# Density, elastic constant C44 and bulk modulus for a set of crystals of space group I4/mmm

The table lists the density, elastic constant C44 and bulk modulus of 16 crystals of space group I4/mmm, calculated with PBEsol in the unnamed plane-wave code.

| crystal | density (g/cm³) | C44 (GPa) | bulk modulus (GPa) |
|---|---|---|---|
| Hf2WC3 | 13.97 | 182 | 291.3 |
| MnCo5Ni2 | 9.21 | 169 | 213.3 |
| MnFe2Pt5 | 16.84 | 125 | 230.4 |
| Al3Fe4 | 5.94 | 119 | 133.1 |
| Al4Co2AgRu | 7.07 | 113 | 178.5 |
| Ta3Pd2 | 15.31 | 110 | 218.9 |
| GaNi7P2 | 7.96 | 101 | 209.2 |
| InNi3 | 9.69 | 94 | 179.4 |
| HfTaGe | 13.37 | 80 | 168.7 |
| V7Co | 6.94 | 54 | 211.1 |
| AlAu2 | 14.43 | 49 | 154.6 |
| SrVAs2 | 5.73 | 45 | 74.5 |
| YAg2B2C | 7.01 | 35 | 149.3 |
| Nb7Mo | 9.02 | 15 | 192.4 |
| La4InTe3 | 6.63 | 13 | 57.3 |
| LaScPb | 7.41 | 12 | 57.5 |

Where the bulk modulus is higher, the density is usually higher as well. The tendency does not hold for V7Co and AlAu2. The bulk modulus of V7Co is higher, 211.1 GPa against 154.6 GPa, but its density, 6.94 g/cm³, is lower than that of AlAu2, 14.43 g/cm³. The highest density in the table belongs to MnFe2Pt5, at 16.84 g/cm³. The lowest density belongs to SrVAs2, at 5.73 g/cm³.